## Fermi velocity and density of states near the Fermi level computed for crystals of space group R3m

I calculated the Fermi velocity and density of states near the Fermi level of 11 crystals of space group R3m with PBE, using FLEUR, and the values are collected in the table below. The crystal structures I started from were relaxed with r2SCAN. I added the mean atomic mass for comparison, but it comes straight from the formula rather than from the calculations.

```
crystal,mean Fermi velocity (×10⁵ m/s),mean atomic mass (u),DOS within 0.2 eV of the Fermi level (states/eV per atom)
Si3C,6.56,24,0.2
YNbCS,3.15,56,0.3
AuBiTeSe,7.02,153,0.3
TiWCN,6.18,64,0.3
TiMoCN,5.22,42,0.4
TiVCN,4.27,31,0.4
SnTeS,5.57,93,0.7
TiWC,2.60,81,0.7
TaWSiC,4.17,101,0.7
VGe2Sb,2.34,79,0.8
TiWGe,2.97,101,1.0
```

I see a general trend: a higher density of states near the Fermi level usually comes with a lower Fermi velocity. I'd point out SnTeS and YNbCS as a counterexample. SnTeS has a density of states near the Fermi level of 0.7 states/eV per atom and YNbCS one of 0.3 states/eV per atom, while their Fermi velocities are 5.57 ×10⁵ m/s and 3.15 ×10⁵ m/s, so the Fermi velocity of SnTeS is higher. The spread in Fermi velocity is set by AuBiTeSe, at 7.02 ×10⁵ m/s, and VGe2Sb, at 2.34 ×10⁵ m/s.